## Computed minimum direct gaps for crystals that contain copper

For 10 crystals that contain copper, the minimum direct gaps have been calculated with HSEsol, using the unnamed code. The results are collected in the table below. Structural relaxation had been carried out in advance with PBE, and the resulting geometries were used as given. It should be stated that the mean atomic mass follows from the formula alone and is not a calculated quantity.

| crystal | structure | minimum direct gap (eV) | mean atomic mass (u) |
|---|---|---|---|
| Sc2Al3CuO8 | P1 | 3.628 | 25.89 |
| CsCu2Cl3 | Cmcm | 3.581 | 61.06 |
| Na3CuI4 | P-43m | 3.544 | 80.01 |
| CsCu2I3 | Cmcm | 3.334 | 106.78 |
| Na12CuAgAu2O8 | Amm2 | 2.920 | 40.38 |
| LiGaInCuO4 | P3m1 | 2.527 | 39.88 |
| Al3Ga2CuO8 | P1 | 1.912 | 29.42 |
| CuAg3Cl4 | R-3m | 1.633 | 66.12 |
| Mg4Cu4AsP3 | P-43m | 1.214 | 43.27 |
| Cu2HgSnS4 | Pmn2_1 | 0.566 | 71.83 |

Among all entries, the minimum direct gap is largest for Sc2Al3CuO8, with 3.628 eV, and smallest for Cu2HgSnS4, with 0.566 eV. No clear relation between mean atomic mass and minimum direct gap is apparent in this table.